### Formation energy and band gap for a set of crystals that contain mercury

Using r2SCAN as implemented in GPAW 26.7.0, the formation energy and band gap of 7 crystals that contain mercury were calculated. The results are shown below. The mean atomic mass is taken from the formula of each crystal, not from the calculations.

```
crystal,structure,formation energy (eV/atom),band gap (eV),mean atomic mass (u)
Ga2HgS4,Aem2,-0.68,1.5,67
Cd5Hg3SeS7,P3m1,-0.60,0.5,92
Cu2HgGeTe4,Ama2,-0.11,0.0,114
ZnCd3HgTe4Se,C222,-0.52,0.8,119
Zn2Cd2HgTe5,Cm,-0.49,0.9,119
HgPt2Se3,P-3m1,-0.44,0.0,138
CdHg2SnTe4,Pmmm,-0.21,0.0,143
```

As a rule, though with some exceptions, the crystals with the higher formation energies have the smaller band gaps. Zn2Cd2HgTe5 goes against this trend. Its formation energy is higher than that of Cd5Hg3SeS7, -0.49 eV/atom against -0.60 eV/atom. Yet its band gap is larger, 0.9 eV against 0.5 eV. At -0.11 eV/atom, the formation energy of Cu2HgGeTe4 is the highest listed here. The lowest value, -0.68 eV/atom, is that of Ga2HgS4. Averaged over the 4 crystals that contain tellurium, the formation energy is -0.33 eV/atom, compared with -0.57 eV/atom for the rest.